### Crystals of space group Imma that contain aluminium compared by formation energies

Here we compare formation energies for 6 crystals of space group Imma that contain aluminium. The values come from calculations with PBE, run in SIESTA. Unlike the other values, the mean atomic mass is not computed. It is read off the formula.

```
crystal   mean atomic mass (u)  formation energy (eV/atom)
TiTaAl4                   56.1                       -0.33
TaNbAl4                   63.6                       -0.29
TaAl4W                    78.8                       -0.09
ZrTaAl4                   63.4                       -0.37
ZnAlGaO4                  32.3                       -2.22
ZnCrAlS4                  38.9                       -0.97
```

As a rule, a higher formation energy goes with a higher mean atomic mass. Some crystals may not follow it. TiTaAl4 goes against this. Its formation energy is higher than that of ZrTaAl4, -0.33 eV/atom against -0.37 eV/atom. Yet its mean atomic mass is lower: 56.1 u against 63.4 u.